## The elastic constant C11, electron mean free path at 300 K and transverse speed of sound of crystals of space group P-6m2 that contain ruthenium

We calculate the elastic constant C11, electron mean free path at 300 K and transverse speed of sound of 14 crystals of space group P-6m2 that contain ruthenium with PBEsol, using the unnamed code, and collect the values in the table below.

| crystal | C11 (GPa) | electron mean free path at 300 K (nm) | transverse speed of sound (km/s) |
|---|---|---|---|
| TaRuGe | 421.5 | 4.5 | 2.7 |
| NbRuMoC | 466.5 | 2.9 | 3.5 |
| Pt3Ru3W2 | 525.9 | 6.9 | 3.0 |
| RhRu3 | 599.8 | 7.4 | 3.9 |
| CuRu5 | 556.4 | 6.0 | 3.6 |
| Ir3Ru3W2 | 675.6 | 13.8 | 3.5 |
| TaRuWC | 504.9 | 3.2 | 3.0 |
| RuMoGe | 448.8 | 10.8 | 3.1 |
| CuRu3 | 518.0 | 7.4 | 3.4 |
| NiRu5 | 572.2 | 6.0 | 3.8 |
| Al3Ru3W2 | 335.8 | 2.9 | 2.6 |
| PtRu5 | 589.9 | 6.2 | 3.5 |
| NbRuGe | 410.3 | 4.7 | 3.1 |
| VRuGe | 392.5 | 2.3 | 2.8 |

On the whole, the electron mean free path at 300 K rises with the elastic constant C11, with some exceptions. NiRu5 and RuMoGe go against this tendency: NiRu5 has the higher elastic constant C11 (572.2 GPa against 448.8 GPa), yet its electron mean free path at 300 K is shorter (6.0 nm against 10.8 nm). The same happens for NbRuMoC and NbRuGe. Here NbRuMoC has the higher elastic constant C11 of the two, 466.5 GPa against 410.3 GPa for NbRuGe, and yet its electron mean free path at 300 K is shorter, at 2.9 nm compared with 4.7 nm. The series VRuGe 2.3 nm, NbRuGe 4.7 nm, TaRuGe 4.5 nm differs only in one element, taken from successive rows of one group, and the electron mean free path at 300 K does not follow a single direction.